# Crystals that contain lithium: calculated minimum direct gaps

We calculate the minimum direct gaps of 11 crystals that contain lithium with HSE06, using VASP, and collect the results in the table below. The structures come from an earlier relaxation with PBEsol, not with the method used here. You do not need a calculation for the mean atomic mass, since the formula already gives it.

```
crystal               minimum direct gap (eV)  mean atomic mass (u)
LiH (rock salt)                           4.0                  3.97
Li2MoSnO6 (R3)                            3.6                 32.45
LiCuS2 (Pnnm)                             1.8                 33.65
LiCuCl2 (P4/mmm)                          3.5                 35.35
Li3ICl2 (I4/mmm)                          6.0                 36.44
Li2TaNbO6 (P4/m)                          3.7                 38.37
LiAgO (half-Heusler)                      0.2                 43.60
Na3LiGe4 (Pnma)                           1.5                 45.80
KLiTa2O6 (R3)                             6.2                 50.39
LiI (CsCl type)                           3.0                 66.92
LiAu3O2 (R-3m)                            2.0                104.97
```

The minimum direct gap ranges from 0.2 eV for LiAgO up to 6.2 eV for KLiTa2O6. This set of crystals shows no clear link between minimum direct gap and mean atomic mass.